# Maximum shift of a host atom and outward shift of the neighbours for point defects in crystals that contain cobalt, as calculated

For 14 point defects in crystals that contain cobalt, the table gives the maximum shift of a host atom and outward shift of the neighbours. These are calculated values, obtained with SevenNet-l3i5 in SevenNet 0.13.0.

```json
[
  {"crystal": "Ga2CoO4", "crystal structure": "spinel", "defect": "Ga vacancy, cell of 27 atoms", "max. shift of a host atom (Å)": 0.20, "mean outward shift of neighbours (Å)": 0.190},
  {"crystal": "CoNiPdSi6", "crystal structure": "P3m1", "defect": "Pd-on-Co antisite, cell of 36 atoms", "max. shift of a host atom (Å)": 0.23, "mean outward shift of neighbours (Å)": 0.139},
  {"crystal": "Al5Co", "crystal structure": "P2/m", "defect": "Al-on-Co antisite, +2% biaxial strain in the (001) plane, cell of 24 atoms", "max. shift of a host atom (Å)": 0.29, "mean outward shift of neighbours (Å)": 0.124},
  {"crystal": "TiCo6Mo", "crystal structure": "P-6m2", "defect": "Ti-on-Co antisite (site 2 of 2), cell of 24 atoms", "max. shift of a host atom (Å)": 0.17, "mean outward shift of neighbours (Å)": 0.056},
  {"crystal": "AlCo", "crystal structure": "R-3m", "defect": "Co vacancy, cell of 31 atoms", "max. shift of a host atom (Å)": 0.08, "mean outward shift of neighbours (Å)": 0.016},
  {"crystal": "TiCoSi", "crystal structure": "P-62m", "defect": "Co-on-Si antisite (next to 6 Co and 3 Ti), cell of 27 atoms", "max. shift of a host atom (Å)": 0.19, "mean outward shift of neighbours (Å)": 0.013},
  {"crystal": "ScTiCo4", "crystal structure": "F-43m", "defect": "Ti vacancy, cell of 23 atoms", "max. shift of a host atom (Å)": 0.33, "mean outward shift of neighbours (Å)": -0.004},
  {"crystal": "LiCoAs", "crystal structure": "P4/nmm", "defect": "Li vacancy, cell of 23 atoms", "max. shift of a host atom (Å)": 0.05, "mean outward shift of neighbours (Å)": -0.006},
  {"crystal": "FeCo2NiB4", "crystal structure": "Amm2", "defect": "B vacancy (next to 2 B, 3 Co, 2 Fe and 2 Ni), cell of 23 atoms", "max. shift of a host atom (Å)": 0.07, "mean outward shift of neighbours (Å)": -0.007},
  {"crystal": "TiAlCo2", "crystal structure": "P4/mmm", "defect": "Co-on-Ti antisite, cell of 32 atoms", "max. shift of a host atom (Å)": 0.10, "mean outward shift of neighbours (Å)": -0.024},
  {"crystal": "TiCoSb", "crystal structure": "R3m", "defect": "Co-on-Ti antisite, −2% biaxial strain in the (111) plane, cell of 24 atoms", "max. shift of a host atom (Å)": 0.07, "mean outward shift of neighbours (Å)": -0.024},
  {"crystal": "TiNbCo4", "crystal structure": "F-43m", "defect": "Nb vacancy, cell of 23 atoms", "max. shift of a host atom (Å)": 0.22, "mean outward shift of neighbours (Å)": -0.038},
  {"crystal": "Al6CoCu2Ag", "crystal structure": "P3m1", "defect": "Co-on-Cu antisite (next to 8 Al and 3 Co), cell of 30 atoms", "max. shift of a host atom (Å)": 0.13, "mean outward shift of neighbours (Å)": -0.055},
  {"crystal": "Al3CoAg2", "crystal structure": "P3m1", "defect": "Co-on-Ag antisite (next to 6 Ag, 3 Al and 3 Co), cell of 24 atoms", "max. shift of a host atom (Å)": 0.31, "mean outward shift of neighbours (Å)": -0.087}
]
```

We find no clear connection between the maximum shift of a host atom and the outward shift of the neighbours of these crystals. Of all the crystals in the table, the Ti vacancy in ScTiCo4 has the largest maximum shift of a host atom, 0.33 Å, and the Li vacancy in LiCoAs the smallest, 0.05 Å.